Calculations with PBE in Quantum ESPRESSO 7.5 were carried out for 12 crystals of space group Pmn2_1 that contain germanium, and the resulting formation energy and lattice parameter a are collected below.

| crystal | formation energy (eV/atom) | a (Å) |
|---|---|---|
| NiIrGe2 | −0.3340 | 3.6263 |
| CoAuGe2 | 0.0278 | 3.6367 |
| NiPt2Ge | −0.1850 | 3.4966 |
| ZrPtGe2 | −0.5682 | 4.1096 |
| ZrPtSiGe | −0.6202 | 4.0500 |
| ZrTiGe2 | −0.6894 | 3.8573 |
| ZnAuGe2 | 0.1091 | 4.0145 |
| Si2GeC | 0.1733 | 3.4373 |
| SrHfRu2Ge2 | −0.3631 | 4.4267 |
| GeSnO4 | −1.5562 | 3.0899 |
| Pt2GePb | −0.2990 | 3.7262 |
| AuPdGe2 | −0.1781 | 3.8861 |

The lattice parameter a is largest for SrHfRu2Ge2, with 4.4267 Å, and smallest for GeSnO4, with 3.0899 Å. For the crystals listed, the lattice parameter a shows no clear dependence on the formation energy.